The table lists minimum direct gaps for 11 crystals of space group Fm-3m, calculated with r2SCAN0 in VASP. The crystal structures were relaxed beforehand with r2SCAN. Mean atomic mass: obtained from the formula, not computed.

```
crystal    minimum direct gap (eV)  mean atomic mass (u)
Rb2SnF6                        9.2                  44.8
Rb2ZrCl6                       6.0                  52.8
ZrTiPb2O6                      5.0                  64.9
Rb2SnCl6                       4.9                  55.8
Rb2TeCl6                       4.5                  56.8
Rb2TiCl6                       4.5                  47.9
Rb2TeBr6                       3.7                  86.4
Rb2SnBr6                       3.3                  85.5
Rb2PbCl6                       3.2                  65.6
Rb2TeI6                        3.0                 117.8
Rb2SnI6                        1.7                 116.8
```

The largest minimum direct gap in the table belongs to Rb2SnF6 (9.2 eV), the smallest minimum direct gap to Rb2SnI6 (1.7 eV). Crystals with a larger minimum direct gap tend to have a lower mean atomic mass. The tendency does not hold in every case. Compare ZrTiPb2O6 and Rb2TiCl6: the former has the larger minimum direct gap (5.0 eV against 4.5 eV), but its mean atomic mass is higher (64.9 u against 47.9 u). A further exception is Rb2TeBr6: its minimum direct gap is larger than that of Rb2PbCl6 (3.7 eV against 3.2 eV), yet its mean atomic mass is higher (86.4 u against 65.6 u). The series Rb2SnF6 9.2 eV, Rb2SnCl6 4.9 eV, Rb2SnBr6 3.3 eV, Rb2SnI6 1.7 eV shows the minimum direct gap falling at each step as the varied element moves down its group.